## Band gap and mean nearest-neighbour distance in a set of crystals that contain sulfur

Each row is one of 10 crystals that contain sulfur. The band gap and mean nearest-neighbour distance come from calculations with PW91. The program was VASP 6.6.1.

```
crystal              band gap (eV)  mean nearest-neighbour distance (Å)
PbSnS2 (P4/mmm)              0.000                                2.960
Cd4Te2SeS (P2/m)             0.000                                2.889
MoTeS (F-43m)                0.000                                2.533
ZrSiS (P4/nmm)               0.000                                2.615
TiS2 (fluorite)              0.000                                2.595
CdHgS2 (P-4m2)               0.202                                2.577
PtTeS (F-43m)                0.654                                2.519
BaS (rock salt)              2.139                                3.225
KYS2 (R-3m)                  2.344                                2.878
Na2S (antifluorite)          2.468                                2.840
```

The mean nearest-neighbour distance says little about the band gap here. The two do not follow each other in any clear way.